**Overview of the calculated lattice parameter a and Fermi velocity of crystals with the fluorite structure**

For 10 crystals with the fluorite structure, the lattice parameter a and Fermi velocity were calculated with PBEsol using VASP, and the results are given in the table.

| crystal | a (Å) | mean Fermi velocity (×10⁵ m/s) |
|---|---|---|
| ScI2 | 7.23 | 1.558 |
| LuI2 | 7.33 | 4.340 |
| ZrBr2 | 6.60 | 1.677 |
| ScBr2 | 6.67 | 1.344 |
| MoSi2 | 5.80 | 4.455 |
| CoRh2 | 5.58 | 2.139 |
| ScCl2 | 6.27 | 1.300 |
| TaH2 | 4.50 | 5.462 |
| NiW2 | 5.71 | 3.925 |
| PtPb2 | 6.71 | 8.746 |

For the crystals considered here, lattice parameter a and Fermi velocity vary largely independently of each other. The crystals ScBr2 and PtPb2 have nearly the same lattice parameter a (6.67 Å and 6.71 Å) but clearly different Fermi velocities (1.344 ×10⁵ m/s and 8.746 ×10⁵ m/s).